I ran MACE-MPA-0 calculations in MACE 0.3.16 on 15 point defects in crystals that contain hafnium, and the table below collects their maximum shift of a host atom, defect formation energy and outward shift of the neighbours.

| crystal | crystal structure | defect | max. shift of a host atom (Å) | defect formation energy (eV) | mean outward shift of neighbours (Å) |
|---|---|---|---|---|---|
| Sr2HfSnO6 | C2/m | Sr vacancy, cell of 29 atoms | 0.283 | 7.878 | 0.251 |
| ZrHfCN | P3m1 | Hf vacancy, cell of 35 atoms | 0.166 | 5.810 | 0.138 |
| HfNb3C4 | R-3m | Nb vacancy (site 1 of 2), cell of 31 atoms | 0.069 | 5.630 | 0.062 |
| Zr3HfO8 | P-4m2 | O vacancy (site 1 of 4), cell of 47 atoms | 0.159 | 4.738 | 0.136 |
| ZrHf3O8 | P-42m | O vacancy (next to 1 Hf and 1 Zr), cell of 47 atoms | 0.259 | 4.311 | 0.242 |
| Hf3Ti2NbN6 | Amm2 | Hf vacancy (site 1 of 3), cell of 23 atoms | 0.107 | 3.769 | 0.066 |
| Hf2Si | I4/mcm | Si vacancy, cell of 23 atoms | 0.017 | 3.552 | −0.005 |
| ZrHfN2 | P-6m2 | Hf vacancy, cell of 35 atoms | 0.120 | 3.494 | 0.111 |
| ZrHfAl2Ni2 | P-62m | Zr vacancy, cell of 35 atoms | 0.175 | 3.431 | −0.052 |
| HfTi3Ni4Si4 | P-43m | Ni-on-Si antisite (site 2 of 2), cell of 24 atoms | 0.081 | 2.280 | 0.079 |
| ZrHf6InN8 | Fm-3m | Hf vacancy, cell of 31 atoms | 0.100 | 2.217 | 0.074 |
| HfCo4Mo | F-43m | Mo-on-Co antisite, cell of 24 atoms | 0.118 | 0.571 | 0.035 |
| HfTi3N4 | C2/m | Hf-on-Ti antisite (site 1 of 2), cell of 32 atoms | 0.058 | −0.014 | 0.028 |
| Hf4C3N | Pm-3m | N-on-C antisite, cell of 32 atoms | 0.020 | −1.827 | 0.016 |
| HfGeO4 | Cmmm | Hf-on-Ge antisite, cell of 24 atoms | 0.142 | −5.639 | 0.119 |

- For maximum shift of a host atom, the range runs from 0.017 Å for the Si vacancy in Hf2Si up to 0.283 Å for the Sr vacancy in Sr2HfSnO6.
- I see a tendency for a larger outward shift of the neighbours to go with a larger maximum shift of a host atom. It is not without exceptions.
- The Ni-on-Si antisite in HfTi3Ni4Si4 and the Zr vacancy in ZrHfAl2Ni2 do not fit the tendency. With 0.079 Å against −0.052 Å, the Ni-on-Si antisite in HfTi3Ni4Si4 has the larger outward shift of the neighbours, while its maximum shift of a host atom of 0.081 Å is smaller than the 0.175 Å of the Zr vacancy in ZrHfAl2Ni2.